These are calculated values, not measured ones: maximum atomic spin moment, degree of spin polarisation near the Fermi level and density of states near the Fermi level for 9 crystals of three elements, computed with vdW-DF-cx using SIESTA 5.4.2. These runs start from structures that had already been relaxed with PBE+D3(BJ).

```
crystal,structure,max. spin moment of an atom (μB),degree of spin polarisation (%),DOS within 0.2 eV of the Fermi level (states/eV per atom)
VPtSe4,C2/m,1.42,64.09,0.411
HfVTe4,P2/m,1.61,61.42,0.527
VSnSe4,P2/m,0.91,47.24,0.555
VSbS4,P3m1,1.22,43.75,0.507
VWSe4,P-6m2,0.96,34.42,0.247
Mo2PTe2,R-3m,0.15,16.76,1.047
NbVSe4,P-6m2,0.87,11.85,0.603
NbVSe4,P2/m,1.01,11.82,0.554
NbReS4,P-6m2,0.09,3.99,0.746
```

Of all entries, VPtSe4 has the highest degree of spin polarisation near the Fermi level (64.09 %), while the degree of spin polarisation near the Fermi level of NbReS4 is lowest (3.99 %). There is a tendency for the maximum atomic spin moment to be larger where the degree of spin polarisation near the Fermi level is higher.

VSnSe4 and NbVSe4 (P2/m) go against this: the degree of spin polarisation near the Fermi level of VSnSe4 is higher (47.24 % against 11.82 %), yet its maximum atomic spin moment is smaller (0.91 μB against 1.01 μB). The 3 crystals that contain niobium have a mean degree of spin polarisation near the Fermi level of 9.22 %, against 44.61 % for the rest.